Set: 12 crystals of space group I-42m that contain selenium. Quantities: lattice parameter a, formation energy and density. Source: PET-OMAD-S calculations in UPET. The column of mean atomic mass needs no calculation. The formula fixes it.

```
crystal	mean atomic mass (u)	a (Å)	formation energy (eV/atom)	density (g/cm³)
Mg2AlCuSe4	56.88	5.73	-0.89	3.999
Na2BeSnSe4	61.20	5.47	-0.69	3.903
Zn2InCuSe4	78.13	5.70	-0.53	5.588
Cu2ZnSnSe4	78.38	5.66	-0.36	5.753
CdCu2GeSe4	78.50	5.72	-0.32	5.768
BeAg2SnSe4	82.42	5.55	-0.31	5.758
AlCd2AgSe4	84.44	6.00	-0.57	5.381
GaCd2AgSe4	89.79	6.01	-0.48	5.694
Zn2InAuSe4	94.80	5.82	-0.45	6.393
InCd2AgSe4	95.42	6.08	-0.46	5.716
TlCd2AgSe4	106.62	6.11	-0.35	6.265
ZnTl2GeSe4	107.83	7.93	-0.42	7.108
```

In most cases, where the lattice parameter a is larger, the mean atomic mass is higher. The trend fails for Mg2AlCuSe4 against BeAg2SnSe4. Lattice parameter a: 5.73 Å and 5.55 Å. Mean atomic mass: 56.88 u and 82.42 u. The mean atomic mass of Mg2AlCuSe4 is lower despite the larger lattice parameter a.

AlCd2AgSe4 6.00 Å, GaCd2AgSe4 6.01 Å, InCd2AgSe4 6.08 Å, TlCd2AgSe4 6.11 Å. Here one element moves down its group, and the lattice parameter a rises each time. Mean lattice parameter a: 5.56 Å for the 3 crystals that contain tin, 6.12 Å for the others.